# How crystals that contain oxygen compare in minimum direct gaps

For 18 crystals that contain oxygen, we calculate the minimum direct gaps with RPBE, running the calculations in PySCF 2.15.1, and collect the results in the table below. The atomic positions and cell shapes are relaxed beforehand with PBE. The formula alone fixes the mean atomic mass, so this column is not a computed result.

| crystal | structure | mean atomic mass (u) | minimum direct gap (eV) |
|---|---|---|---|
| Ba2ZrTiO6 | P4/mmm | 50.97 | 2.297 |
| ZrHfO4 | P-4m2 | 55.62 | 4.345 |
| ZrO2 | fluorite | 41.07 | 3.902 |
| KYTi2O6 | Amm2 | 31.97 | 2.791 |
| PbZrO3 | cubic perovskite | 69.28 | 2.381 |
| BaSrTi2O6 | P4mm | 41.67 | 2.392 |
| LaLuO3 | P3m1 | 72.38 | 4.529 |
| TaPb2BiO6 | Fm-3m | 90.03 | 1.146 |
| Ca2ZrTiO6 | Fm-3m | 31.52 | 2.466 |
| LaLuAl2O6 | R32 | 46.38 | 5.134 |
| Ba2ZrTiO6 | Fm-3m | 50.97 | 2.274 |
| HfO2 | P4_2/nmc | 70.16 | 4.947 |
| LaYAl2O6 | P4/mmm | 37.78 | 3.265 |
| Ba2ZrTiO6 | Pmm2 | 50.97 | 2.298 |
| PbTiO3 | P4mm | 60.61 | 2.932 |
| Sr2ZrTiO6 | Fm-3m | 41.03 | 2.395 |
| BaTi2PbO6 | P4mm | 53.63 | 2.297 |
| LaYO3 | P3m1 | 55.16 | 4.550 |

The minimum direct gap ranges from 1.146 eV for TaPb2BiO6 up to 5.134 eV for LaLuAl2O6. Knowing the mean atomic mass of a crystal here tells us little about its minimum direct gap. The minimum direct gap drops steadily down the group, as the series Ca2ZrTiO6 2.466 eV, Sr2ZrTiO6 2.395 eV, Ba2ZrTiO6 (Fm-3m) 2.274 eV shows.